**Table: ionisation energy, electron affinity and band gap for films with (10-10) faces**

Below are 10 films with (10-10) faces with their ionisation energy, electron affinity and band gap. The values were calculated with r2SCAN, using the unnamed plane-wave code.

```
crystal        crystal structure              film  ionisation energy (eV)  electron affinity (eV)  band gap (eV)
AcN(10-10)              wurtzite            14.7 Å                     1.8                     1.6          0.212
Ge3Sn(10-10)               P-3m1  14.4 Å, H-capped                     4.3                     3.9          0.370
GeC(10-10)              wurtzite  16.9 Å, H-capped                     4.4                     1.6          2.832
AlCuO2(10-10)           P6_3/mmc             4.9 Å                     4.8                     3.1          1.735
Ge(10-10)               P6_3/mmc   3.5 Å, H-capped                     5.0                     3.1          1.903
SiSn(10-10)             wurtzite   3.7 Å, H-capped                     5.0                     3.3          1.696
SiC(10-10)              wurtzite   5.4 Å, H-capped                     5.3                     1.4          3.854
CdSe(10-10)             wurtzite             3.8 Å                     5.8                     3.7          2.125
Li2HCl(10-10)               R-3m             4.8 Å                     5.9                     1.8          4.169
CsIBr2(10-10)               R-3m            14.8 Å                     6.1                     4.0          2.114
```

In most cases, the crystal with the higher ionisation energy also has the larger band gap. An exception is CsIBr2(10-10): its ionisation energy is higher than that of SiC(10-10) (6.1 eV against 5.3 eV), yet its band gap is smaller (2.114 eV against 3.854 eV). CdSe(10-10) and Li2HCl(10-10) show that a similar ionisation energy need not mean a similar band gap: 5.8 eV and 5.9 eV, but 2.125 eV and 4.169 eV.